### Calculated mean nearest-neighbour distance and density of crystals of two elements

The table lists the mean nearest-neighbour distance and density of 10 crystals of two elements, calculated with PBE+rVV10L in VASP. The column of mean atomic mass is derived from the formula alone.

\begin{tabular}{lrrr}
\hline
crystal & mean atomic mass (u) & mean nearest-neighbour distance (Å) & density (g/cm³) \\
\hline
AlIr (R-3m) & 110 & 2.6143 & 12.756 \\
MoN (P6\_3/mmc) & 55 & 2.1617 & 9.095 \\
RuSi (CsCl type) & 65 & 2.5394 & 8.507 \\
Nb3Au (Pm-3n) & 119 & 2.6835 & 11.151 \\
HfC (P6\_3mc) & 95 & 2.1965 & 10.807 \\
HgO (P3\_121) & 108 & 2.0739 & 10.517 \\
NbAg (R-3m) & 100 & 2.8380 & 9.470 \\
AlCu (R-3m) & 45 & 2.6061 & 5.490 \\
Si2Sn (P3m1) & 58 & 2.4626 & 3.891 \\
Mo3Si (Pm-3n) & 79 & 2.5214 & 8.928 \\
\hline
\end{tabular}

With 12.756 g/cm³, AlIr shows the highest density. Si2Sn shows the lowest, with 3.891 g/cm³. Crystals with a higher mean atomic mass tend to have a higher density as well. The trend does not hold for RuSi and MoN. Although the mean atomic mass of RuSi is higher (65 u versus 55 u), its density, 8.507 g/cm³, is lower than that of MoN, 9.095 g/cm³. Comparing RuSi with MoN, the former has the heavier atoms yet the lower density. The difference in volume per atom, 12.6 Å³ versus 10.0 Å³, explains this. A mean density of 7.109 g/cm³ is found for the 3 crystals that contain silicon, against 9.898 g/cm³ for all others.